**Point defects in crystals that contain indium: change in volume per atom and distance to the site's neighbours**

The table below lists the change in volume per atom and distance to the site's neighbours of 7 point defects in crystals that contain indium, calculated with N12 in VASP 6.6.1.

```
crystal	crystal structure	defect	change in volume (%)	mean distance to neighbours (Å)
In2O3	R-3c	3.57% Au	0.2	2.2237
InAs	zinc blende	Ca-doped, cell of 32 atoms	1.4	2.7897
Ti2InN	P6_3/mmc	Se-doped, cell of 32 atoms	3.9	2.3344
Al5InSb3As3	P3m1	Si-doped, cell of 48 atoms	-1.0	2.3984
InAgSe2	R-3m	Hg-doped, cell of 28 atoms	-0.1	2.8644
In2Pt	antifluorite	2.5% Ga	-0.4	2.6440
CuInS2	P-4m2	Br-doped, cell of 32 atoms	3.0	2.7938
```

At the top of the range for change in volume per atom is Se-doped Ti2InN, with 3.9 %. At the bottom is Si-doped Al5InSb3As3, with −1.0 %. Knowing the distance to the site's neighbours of a crystal in this table tells us little about its change in volume per atom.